The table lists the net spin moments per atom of 8 crystals of three elements, calculated with LDA (VWN) in FLEUR MaX-R8.1. The geometries come from a prior relaxation with PBEsol. Mean atomic masses follow directly from the formulas and are not calculation results.

```
crystal   structure  mean atomic mass (u)  net moment per atom (μB)
Cr2CdSe4     spinel                    76                       0.9
EuPtGe3        I4mm                   113                       1.4
Y3FeCu       P6_3/m                    77                       0.0
MnCoSi         Pnma                    47                       1.0
Fe7NiPt8       Cmmm                   126                       1.4
MnIrSi         Pnma                    92                       1.1
GdGa8Ru4     I4/mmm                    86                       0.5
CoNi3H4       Pm-3m                    30                       0.1
```

Crystals with a higher mean atomic mass tend to have a larger net spin moment per atom as well. Y3FeCu runs against this trend: its mean atomic mass is higher than that of MnCoSi (77 u against 47 u), yet its net spin moment per atom is smaller (0.0 μB against 1.0 μB). Cr2CdSe4 and Y3FeCu have nearly the same mean atomic mass, 76 u and 77 u, but their net spin moment per atom differs clearly, 0.9 μB against 0.0 μB.